Fermi velocity and density of states near the Fermi level of crystals with the rock-salt structure that contain sulfur

Each row is one of 13 crystals with the rock-salt structure that contain sulfur. The columns give the Fermi velocity and density of states near the Fermi level. These were calculated in FLEUR with PBEsol. The geometries used here were relaxed with another method, PBE.

| crystal | mean Fermi velocity (×10⁵ m/s) | DOS within 0.2 eV of the Fermi level (states/eV per atom) |
|---|---|---|
| HfS | 8.499 | 0.59 |
| HgS | 5.360 | 0.48 |
| PdS | 8.699 | 0.58 |
| LaS | 6.803 | 0.59 |
| ScS | 7.204 | 0.54 |
| NiS | 6.561 | 0.71 |
| NdS | 0.381 | 7.19 |
| ZrS | 7.717 | 0.71 |
| InS | 7.561 | 0.51 |
| YS | 8.675 | 0.46 |
| ErS | 0.311 | 7.49 |
| TbS | 0.620 | 4.81 |
| HoS | 0.324 | 8.09 |

The density of states near the Fermi level is highest for HoS (8.09 states/eV per atom) and lowest for YS (0.46 states/eV per atom). Crystals with a higher Fermi velocity mostly have a lower density of states near the Fermi level. Compare ZrS and HgS. ZrS has a higher Fermi velocity, 7.717 ×10⁵ m/s against 5.360 ×10⁵ m/s. Yet its density of states near the Fermi level is higher, 0.71 states/eV per atom against 0.48 states/eV per atom.